# Crystals that contain zinc: mean nearest-neighbour distance, band gap and density

This table collects calculated mean nearest-neighbour distance, band gap and density for 11 crystals that contain zinc, obtained with PBEsol as implemented in VASP 6.6.1. From the formula alone follows the mean atomic mass, so this column is not a calculated result.

```
crystal             mean nearest-neighbour distance (Å)  band gap (eV)  density (g/cm³)  mean atomic mass (u)
Ca3ZnO4 (Pm-3m)                                  2.3337          1.116              4.1                 31.20
MgZn3O4 (P4/mmm)                                 2.1219          1.225              6.1                 35.56
ZnP4 (P4_12_12)                                  2.2438          0.658              3.5                 37.86
MgZnCd2O4 (Cmc2_1)                               2.0249          0.544              5.6                 47.31
MgZnAgSi (F-43m)                                 2.7739          0.000              5.7                 56.41
ZnSnP2 (P-4m2)                                   2.3988          0.499              4.6                 61.51
Sc4MnZnSe8 (F-43m)                               2.5227          0.000              4.7                 66.57
Lu2ZnO4 (I4/mmm)                                 1.9965          0.425              9.6                 68.47
KZnSb (P6_3mc)                                   2.8892          0.296              3.6                 75.41
ZnPt (CsCl type)                                 2.6284          0.000             15.5                130.23
ZnPb5Te6 (C2/m)                                  3.0299          0.000              8.2                155.58
```

Taking only the 4 crystals that contain oxygen, the mean band gap comes to 0.828 eV. The remaining crystals give 0.208 eV. Across the table, mean atomic mass and band gap tend to move in opposite directions: where the mean atomic mass is higher, the band gap is mostly smaller. This does not hold for Lu2ZnO4 and MgZnAgSi. The mean atomic mass of Lu2ZnO4 is higher (68.47 u against 56.41 u), while its band gap is larger (0.425 eV against 0.000 eV).